The table lists the minimum direct gap, effective electron mass and effective hole mass of 12 crystals that contain bismuth, calculated with LDA in CP2K 2026.2.

```
crystal    structure  minimum direct gap (eV)  electron mass (mₑ)  hole mass (mₑ)
BiSCl           Pnma                     1.68                0.81           0.600
ScBi2SbS6        R3m                     0.57                0.30           0.350
ScBiTeSe2        R3m                     0.69                0.51           0.399
BiVO4       I4_1/amd                     2.46                1.09           0.743
Ga2InBiO6      P-3m1                     1.69                0.24           1.925
AlBiO3        I4/mcm                     1.47                0.19           1.440
Bi2Te2S          R3m                     0.40                0.11           0.083
Ge2Bi2Te5      P-3m1                     0.41                0.09           0.047
Bi2Se3          Pnma                     0.83                0.15           0.453
Al5BiSb4         R3m                     1.16                0.32           0.161
Y3BiSe2O4       Amm2                     1.99                0.96           0.553
BiSBr           Pnma                     1.83                0.36           0.603
```

Crystals with a larger effective hole mass tend to have a larger minimum direct gap. The tendency does not hold for AlBiO3 relative to Y3BiSe2O4: with 1.440 mₑ against 0.553 mₑ, AlBiO3 has the larger effective hole mass, but its minimum direct gap of 1.47 eV is smaller than that of Y3BiSe2O4, 1.99 eV. The mean minimum direct gap is 0.50 eV among the 3 crystals that contain tellurium and 1.52 eV among the remainder.